# Table of Poisson's ratio, density, elastic constant C33 and elastic constant C44 for crystals of space group R3m

For 16 crystals of space group R3m, the Poisson's ratio, density, elastic constant C33 and elastic constant C44 were calculated with MACE-MPA-0, using MACE 0.3.16, and the results are collected in the table.

```
crystal	Poisson's ratio	density (g/cm³)	C33 (GPa)	C44 (GPa)
Ga5SbAs4	0.28	5.150	114.1	25.23
KScPBr	0.28	2.943	62.7	15.83
ZrCoSi2Ge2	0.29	5.901	245.3	84.04
BaTiO3	0.29	5.744	212.8	37.62
GaAlAs2	0.30	4.356	137.0	29.24
Hf2NbCr2N5	0.30	9.981	330.1	136.56
MgSnN2	0.31	4.857	258.3	46.55
GaIn4Sb3As2	0.31	5.371	83.8	16.57
GaIn4As2P3	0.31	4.785	112.0	22.44
NbVSiC	0.33	5.845	275.4	60.34
Mg2ZnCdTe4	0.34	4.518	66.0	11.07
Al2Ga3As2N3	0.35	4.910	190.2	25.94
Mg5Se2S3	0.35	2.510	83.3	16.39
CdSnN2	0.36	6.612	211.2	31.78
MgCd4O5	0.39	5.730	165.7	16.25
BaHfS2	0.43	5.128	113.0	9.45
```

The elastic constant C33 spans from 62.7 GPa for KScPBr to 330.1 GPa for Hf2NbCr2N5. The elastic constant C33 and the elastic constant C44 move mostly in the same direction: a higher elastic constant C33 usually goes with a higher elastic constant C44. MgCd4O5 and GaIn4As2P3 go against this tendency: MgCd4O5 has the higher elastic constant C33 (165.7 GPa against 112.0 GPa), yet its elastic constant C44 is lower, 16.25 GPa against 22.44 GPa. A further exception is BaHfS2: its elastic constant C33 of 113.0 GPa is higher than that of Mg5Se2S3 (83.3 GPa), yet its elastic constant C44 of 9.45 GPa is lower than that of Mg5Se2S3, which is 16.39 GPa. If only the 4 crystals that contain nitrogen are taken, the mean elastic constant C33 is 247.4 GPa. For the crystals that remain it is 139.3 GPa. Whether each of these crystals can actually be made is not something these calculations answer. Some of them exist only on paper.